This table collects calculated values of longitudinal speed of sound and Debye temperature for 12 crystals that contain platinum. The calculations used SevenNet-l3i5 as implemented in SevenNet 0.13.0.

```
crystal                longitudinal speed of sound (km/s)  elastic Debye temperature (K)
Al7Co5Pt2 (P2/m)                                      5.7                          371.5
FeCo2Pt (P2/m)                                        5.1                          363.3
MnFeNi3Pt3 (P4mm)                                     5.1                          322.5
MnCoNiPt (Pmm2)                                       5.0                          379.9
Mn2CoPt (P4/mmm)                                      4.9                          340.3
Fe3CoNi5Pt3 (Pmm2)                                    4.9                          339.6
CoPdPt2Si4 (Pm)                                       4.7                          271.6
CoPtSi (half-Heusler)                                 4.6                          253.9
MnFe2Pd5Pt4 (Pmmm)                                    4.6                          321.3
AlCuPt2 (I-4m2)                                       4.0                          202.3
Cu2Pt2Te3S (I4/mmm)                                   3.9                          216.0
Pt4SeS3 (Pm-3m)                                       3.8                          188.1
```

The longitudinal speed of sound broadly follows the Debye temperature. One exception is Mn2CoPt. Its Debye temperature of 340.3 K exceeds the 322.5 K of MnFeNi3Pt3, but its longitudinal speed of sound (4.9 km/s) is lower than that of MnFeNi3Pt3 (5.1 km/s). The longitudinal speed of sound is highest for Al7Co5Pt2 (5.7 km/s). It is lowest for Pt4SeS3 (3.8 km/s).